### Calculated surface energy and ionisation energy for films that contain aluminium

This table holds calculated surface energy and ionisation energy for 13 films that contain aluminium. The calculations used PBE and were run in VASP 6.6.1.

\begin{tabular}{lrrrr}
\hline
crystal & crystal structure & film & surface energy (J/m²) & ionisation energy (eV) \\
\hline
Sc2AlN3(10-10) & P-3m1 & 13.4 Å & 2.90 & 3.9 \\
YScAlInN4(010) & Cm & 3.5 Å & 1.05 & 4.0 \\
Sc2AlIn2N5(010) & Imm2 & 9.1 Å & 0.85 & 4.1 \\
Al4C3(10-11) & R-3m & 8.7 Å & 1.46 & 4.3 \\
AlGa2SbAs2(100) & I-4m2 & 6.3 Å & 0.58 & 4.8 \\
AlBN2(11-20) & R3m & 4.3 Å & 1.57 & 4.8 \\
AlGa2As3(010) & Imm2 & 12.2 Å & 0.55 & 5.1 \\
AlInAs2(11-20) & R3m & 8.4 Å & 0.51 & 5.2 \\
Al3Ga2SbAs4(11-20) & R3m & 4.1 Å & 0.46 & 5.4 \\
Al3As2P(11-20) & P3m1 & 10.0 Å & 0.75 & 5.4 \\
AlGa4P5(100) & Imm2 & 5.8 Å & 0.83 & 5.5 \\
AlN(110) & zinc blende & 10.9 Å & 2.24 & 5.6 \\
AlGaTeO6(100) & P-42\_1m & 9.1 Å & 1.12 & 7.8 \\
\hline
\end{tabular}

In this table, the surface energy and the ionisation energy show no clear relation. The mean ionisation energy is 4.0 eV for the 3 crystals that contain scandium and 5.4 eV for all other crystals in the table. Of the crystals in the table, AlGaTeO6(100) has the highest ionisation energy, at 7.8 eV, and Sc2AlN3(10-10) has the lowest ionisation energy, at 3.9 eV.